A comparison of formation energy, density and volume per atom across crystals that contain arsenic

Calculations with PBE+D3(BJ), performed in Quantum ESPRESSO 7.5, provide the formation energy, density and volume per atom of the 13 crystals that contain arsenic gathered in the following table. The column for mean atomic mass is derived from the chemical formula rather than from the calculations.

```
crystal,structure,formation energy (eV/atom),mean atomic mass (u),density (g/cm³),volume per atom (Å³)
Al2BAsN4,Cm,-0.5472,24.5,4.3,9.46
As8Te9,R-3m,0.0004,102.8,6.5,26.07
As2Se2O,P4/nmm,-0.2766,64.8,5.8,18.55
Sb3As5O12,P1,-1.1860,46.6,4.7,16.48
Cd2AsI,P3m1,-0.2688,106.7,5.3,33.32
SnPbAs2,R3m,0.0920,118.9,5.9,33.68
In2B4AsN5,P3m1,-0.2448,34.8,5.0,11.51
SrPbAsBr,Pmm2,-0.8261,112.4,4.4,42.05
LaAsI6,R3,-1.1591,121.9,4.9,40.94
As2O3,P2_1/c,-1.1317,39.6,4.2,15.68
Li2As3,C2/m,-0.2428,47.7,3.7,21.35
AlGa2B3As3N3,P-62m,0.0483,38.8,4.1,15.62
AlGaSbAs,P3m1,-0.2007,73.3,4.7,25.68
```

Crystals with a higher mean atomic mass tend to have a larger volume per atom as well. Among the departures from this tendency is As2Se2O. Its mean atomic mass of 64.8 u exceeds the 47.7 u of Li2As3, whereas its volume per atom (18.55 Å³) is smaller than the 21.35 Å³ found for Li2As3.